The table summarizes the band gap, effective hole mass and formation energy computed for 6 crystals of space group R3m that contain sulfur, using the HSE06 method as implemented in VASP.

| crystal | band gap (eV) | hole mass (mₑ) | formation energy (eV/atom) |
|---|---|---|---|
| AgSbSeS | 0.5 | 0.242 | -0.174 |
| ScAgSeS | 2.1 | 0.325 | -1.317 |
| ZnAlPS | 3.0 | 0.371 | -0.842 |
| ZnS | 3.3 | 0.437 | -0.943 |
| Sn4Se7S | 1.1 | 0.653 | -0.385 |
| Sn4TeSeS6 | 1.1 | 0.938 | -0.350 |

The band gaps are not ordered in any evident manner by the effective hole masses. The upper end of the effective hole mass range is occupied by Sn4TeSeS6 (0.938 mₑ) and the lower end by AgSbSeS (0.242 mₑ).